The distance to the site's neighbours and change in volume per atom shown here for 16 point defects in crystals that contain sulfur were obtained by calculation, with PET-OMat-S as the method and UPET as the program.

| crystal | crystal structure | defect | mean distance to neighbours (Å) | change in volume (%) |
|---|---|---|---|---|
| Al2HgS4 | P-42m | 6.25% Cl | 2.6337 | 1.647 |
| SnPb4S5 | R-3m | 6.25% Ga | 2.9847 | -0.818 |
| LaSO | Cmce | 8.33% N | 1.6452 | -0.726 |
| CdSO4 | Pmn2_1 | Li-doped, cell of 24 atoms | 2.2639 | -1.355 |
| Sn2Pb5Se3S4 | Imm2 | 25% P | 2.9249 | -1.366 |
| Cd3SeS2 | P3m1 | 16.7% As | 2.5926 | 0.148 |
| Na3LiS4 | P3m1 | 4.17% N | 1.6531 | -0.848 |
| Na3AsS4 | I-43m | Ge-doped, cell of 32 atoms | 2.2373 | -0.114 |
| ZnHgS2 | P6_3mc | In-doped, cell of 32 atoms | 2.5050 | -0.017 |
| GaCuS2 | Pmn2_1 | 25% Ge | 2.5197 | 2.582 |
| CuRh2S4 | spinel | Ag-doped, cell of 28 atoms | 2.4438 | 2.221 |
| RbYS2 | R-3m | K-doped, cell of 28 atoms | 3.3042 | -0.686 |
| Cd4SeS3 | P3m1 | 6.25% Al | 2.4098 | -1.161 |
| CdS | zinc blende | Ga-doped, cell of 32 atoms | 2.3512 | -1.183 |
| CuInS2 | I-42d | Sn-doped, cell of 32 atoms | 2.6066 | 0.803 |
| PtS | P4_2/mmc | Ge-doped, cell of 32 atoms | 2.4029 | 0.843 |

- The distance to the site's neighbours spans from 1.6452 Å for LaSO with 8.33% N up to 3.3042 Å for K-doped RbYS2.
- Knowing the distance to the site's neighbours of a crystal in this table tells us little about its change in volume per atom.
- Ag-doped CuRh2S4 and Cd4SeS3 with 6.25% Al have nearly the same distance to the site's neighbours, 2.4438 Å and 2.4098 Å, yet their changes in volume per atom differ clearly: 2.221 % against -1.161 %.